# Table of mean nearest-neighbour distance and band gap for films with (11-20) faces

The following values of mean nearest-neighbour distance and band gap for 11 films with (11-20) faces are calculated, not measured. The calculations used WC as implemented in SIESTA.

```
crystal,crystal structure,film,mean nearest-neighbour distance (Å),band gap (eV)
LuF3(11-20),P-3m1,5.8 Å,2.1434,6.46
CsBiF6(11-20),–,"8 Å, F at the surface",2.1734,2.60
CaHgI2F2(11-20),R-3m,7.8 Å,2.4494,2.19
ZnCdTeSe(11-20),R3m,8.8 Å,2.5293,1.65
AgInTe2(11-20),R3m,4.7 Å,2.7403,1.57
CsBiBrF5(11-20),–,"8 Å, Br at the surface",2.2529,1.32
AlInAs2(11-20),R3m,8.4 Å,2.5078,1.20
Bi(11-20),R-3m,6.9 Å,2.9521,0.28
NiAuPdSn(11-20),P3m1,6.0 Å,2.5006,0.00
LuScBiSb(11-20),R3m,6.4 Å,2.9121,0.00
MnBi(11-20),NiAs type,8.4 Å,2.8047,0.00
```

Crystals with a larger band gap generally have a smaller mean nearest-neighbour distance, though not without exception. AgInTe2(11-20) and NiAuPdSn(11-20) run against this trend. The band gap of AgInTe2(11-20) is larger (1.57 eV versus 0.00 eV), while its mean nearest-neighbour distance is larger (2.7403 Å versus 2.5006 Å). Likewise, ZnCdTeSe(11-20) has a larger band gap than CsBiBrF5(11-20) (1.65 eV and 1.32 eV respectively), although its mean nearest-neighbour distance, 2.5293 Å, is larger than the 2.2529 Å found for CsBiBrF5(11-20). Of the crystals listed, Bi(11-20) has the largest mean nearest-neighbour distance (2.9521 Å) and LuF3(11-20) the smallest (2.1434 Å).